To get a feel for how such data can be read, we start from a table of 10 crystals of space group I4/mcm. Their mean nearest-neighbour distance, c-axis Drude plasma energy, density and basal-plane product of resistivity and mean free path were calculated with PBEsol in VASP 6.6.1.

```
crystal,mean nearest-neighbour distance (Å),c-axis Drude plasma energy (eV),density (g/cm³),basal-plane product of resistivity and mean free path (×10⁻¹⁶ Ω m²)
MgSb2,2.918,7.162,6.01,16.543
In2Co,2.649,4.090,8.75,7.907
CoSn2,2.702,3.706,9.25,12.015
In2Rh,2.750,5.135,9.42,7.999
Hf2Al,2.785,4.511,10.76,16.546
In2Ir,2.776,5.295,11.88,8.967
Au2Sn,2.786,8.087,13.62,15.085
InAu2,2.780,7.728,13.83,14.242
CuAu2,2.552,7.823,16.45,8.954
CuIr2,2.394,5.670,18.43,12.491
```

There is a clear trend between the basal-plane product of resistivity and mean free path and the mean nearest-neighbour distance. On the whole, the crystals with a larger basal-plane product of resistivity and mean free path also show a larger mean nearest-neighbour distance. Not every pair follows the trend, however. CuIr2 has a larger basal-plane product of resistivity and mean free path than In2Rh, with 12.491 ×10⁻¹⁶ Ω m² compared with 7.999 ×10⁻¹⁶ Ω m², but its mean nearest-neighbour distance of 2.394 Å is smaller than the 2.750 Å of In2Rh. Reading down the column, we find that the basal-plane product of resistivity and mean free path is largest for Hf2Al, at 16.546 ×10⁻¹⁶ Ω m², and smallest for In2Co, at 7.907 ×10⁻¹⁶ Ω m². The mean basal-plane product of resistivity and mean free path is 9.779 ×10⁻¹⁶ Ω m² for the 4 crystals that contain indium and 13.606 ×10⁻¹⁶ Ω m² for the crystals that remain. A clean comparison is possible when only one element changes, moving down a group of the periodic table. In the series In2Co 7.907 ×10⁻¹⁶ Ω m², In2Rh 7.999 ×10⁻¹⁶ Ω m², In2Ir 8.967 ×10⁻¹⁶ Ω m², the basal-plane product of resistivity and mean free path rises at every step.